Using GPAW, I obtained the change in volume per atom and density of states near the Fermi level of 9 point defects in crystals that contain selenium at the PBE+D3(BJ) level. These calculated values are listed in the table.

\begin{tabular}{lrrrr}
\hline
crystal & crystal structure & defect & change in volume (\%) & DOS within 0.4 eV of the Fermi level (states/eV per atom) \\
\hline
ZrHfTe2Se2 & P3m1 & Ta-doped, cell of 24 atoms & -2.01 & 0.312 \\
PtSnSe4 & P-3m1 & 25\% P & -5.63 & 0.317 \\
Sn2TeSe2S & P3m1 & Bi-doped, −1\% biaxial strain in the (0001) plane, cell of 24 atoms & -0.03 & 0.325 \\
ZrTaSe4 & C2/c & 25\% Al & -0.30 & 0.370 \\
W4Te5Se3 & Pm & 20\% Sb & -1.80 & 0.384 \\
TiMoSe2S2 & P3m1 & Bi-doped, cell of 36 atoms & 1.30 & 0.401 \\
Mo4Te5Se3 & Pm & 12.5\% In & 2.61 & 0.403 \\
TaMoSeS3 & P3m1 & Re-doped, cell of 24 atoms & -1.15 & 0.452 \\
TaTeSe & R3m & 14.3\% Bi & 3.23 & 0.555 \\
\hline
\end{tabular}

The density of states near the Fermi level ranges from 0.312 states/eV per atom for Ta-doped ZrHfTe2Se2 to 0.555 states/eV per atom for TaTeSe with 14.3% Bi. On the whole, the change in volume per atom rises with the density of states near the Fermi level: where the density of states near the Fermi level is higher, the change in volume per atom is mostly larger too. The trend breaks down for W4Te5Se3 with 20% Sb relative to Bi-doped Sn2TeSe2S. Its density of states near the Fermi level is higher, at 0.384 states/eV per atom against 0.325 states/eV per atom, but its change in volume per atom is smaller, at -1.80 % against -0.03 %. The comparison of Re-doped TaMoSeS3 with Bi-doped TiMoSe2S2 runs against the tendency too: the density of states near the Fermi level is higher for Re-doped TaMoSeS3 (0.452 states/eV per atom) than for Bi-doped TiMoSe2S2 (0.401 states/eV per atom), but the change in volume per atom of Re-doped TaMoSeS3 (-1.15 %) is smaller than the 1.30 % I calculate for Bi-doped TiMoSe2S2. I find a mean density of states near the Fermi level of 0.459 states/eV per atom for the 3 crystals that contain tantalum, and of 0.357 states/eV per atom for the rest.